The formation energy, density and lattice parameter a of 17 crystals of space group P312 were calculated with VASP at the PBEsol level and are collected in the table. The mean atomic mass is not a calculated result but follows from the formula.

| crystal | mean atomic mass (u) | formation energy (eV/atom) | density (g/cm³) | a (Å) |
|---|---|---|---|---|
| ZnSnPbCl6 | 67.11 | -1.034 | 4.3 | 6.790 |
| InAg5BiO6 | 73.78 | -0.664 | 8.4 | 5.855 |
| Zr4Al2CN | 55.61 | -0.986 | 5.6 | 5.644 |
| Zr6CO | 71.92 | -0.978 | 6.6 | 5.626 |
| Zr3Hf3O2 | 105.14 | -1.476 | 10.2 | 5.545 |
| Nb6C2N | 66.16 | -0.759 | 8.1 | 5.345 |
| Ta4CN | 124.97 | -0.870 | 15.5 | 5.315 |
| CaZrMoO6 | 35.92 | -2.807 | 4.5 | 5.305 |
| Nb6CN2 | 66.38 | -0.950 | 8.3 | 5.302 |
| CaHfMoO6 | 45.61 | -2.851 | 5.8 | 5.273 |
| CaTiMoO6 | 31.10 | -2.732 | 4.1 | 5.099 |
| SiGeO4 | 27.45 | -2.260 | 2.7 | 5.087 |
| CaCrMoO6 | 31.56 | -2.297 | 4.3 | 5.043 |
| CrInAsO6 | 37.53 | -1.403 | 6.1 | 5.013 |
| V6CN2 | 38.41 | -0.956 | 6.2 | 4.890 |
| Al10WMo | 45.80 | -0.201 | 5.0 | 4.878 |
| TaAl10Fe | 42.22 | -0.149 | 4.7 | 4.866 |

Of these crystals, ZnSnPbCl6 has the largest lattice parameter a, at 6.790 Å, whilst TaAl10Fe has the smallest lattice parameter a, at 4.866 Å. Crystals with a higher mean atomic mass tend to have a larger lattice parameter a as well. The tendency does not hold for Al10WMo against CaZrMoO6: the mean atomic mass is higher for Al10WMo (45.80 u against 35.92 u), whereas its lattice parameter a is smaller (4.878 Å against 5.305 Å). A second case of this kind involves TaAl10Fe and CaTiMoO6: with a mean atomic mass of 42.22 u against 31.10 u, TaAl10Fe has the higher mean atomic mass of the two, but a lattice parameter a of 4.866 Å, which is smaller than the 5.099 Å found for CaTiMoO6. The series CaTiMoO6 5.099 Å, CaZrMoO6 5.305 Å, CaHfMoO6 5.273 Å changes one element down a group, but the lattice parameter a neither rises nor falls throughout.